The table below lists the formation energy, lattice parameter a, minimum optical phonon frequency and maximum zone-centre phonon frequency without LO shift of 8 crystals of space group P6_3/m, all calculated with PET-MAD-S 1.6 in UPET.

\begin{tabular}{lrrrr}
\hline
crystal & formation energy (eV/atom) & a (Å) & min. optical phonon at Γ (cm⁻¹) & max. phonon at Γ, no LO shift (cm⁻¹) \\
\hline
Ge3P4 & 0.258 & 10.054 & -125.0 & 415.17 \\
Hf3Ru2 & -0.256 & 6.947 & 14.6 & 352.93 \\
Sn3P4 & 0.228 & 10.834 & -92.3 & 380.85 \\
BaMo3Te3 & -0.742 & 9.665 & 48.1 & 236.24 \\
Ti4Al3 & -0.340 & 7.677 & 132.3 & 341.74 \\
Ge3As4 & 0.234 & 10.505 & -74.5 & 271.27 \\
Ge3N4 & -0.190 & 8.044 & 105.9 & 899.24 \\
Si3N4 & -1.305 & 7.609 & 176.8 & 1044.36 \\
\hline
\end{tabular}

There is a general tendency for the formation energy to be lower in crystals whose minimum optical phonon frequency is higher. Counterexample: Ti4Al3, minimum optical phonon frequency 132.3 cm⁻¹, formation energy -0.340 eV/atom, against BaMo3Te3, minimum optical phonon frequency 48.1 cm⁻¹, formation energy -0.742 eV/atom. The minimum optical phonon frequency is higher for Ti4Al3, the formation energy higher. The highest minimum optical phonon frequency in the table belongs to Si3N4 (176.8 cm⁻¹). The lowest minimum optical phonon frequency belongs to Ge3P4 (-125.0 cm⁻¹). When a phonon frequency in this table is negative, read it as imaginary. That is a sign the structure does not hold in this form.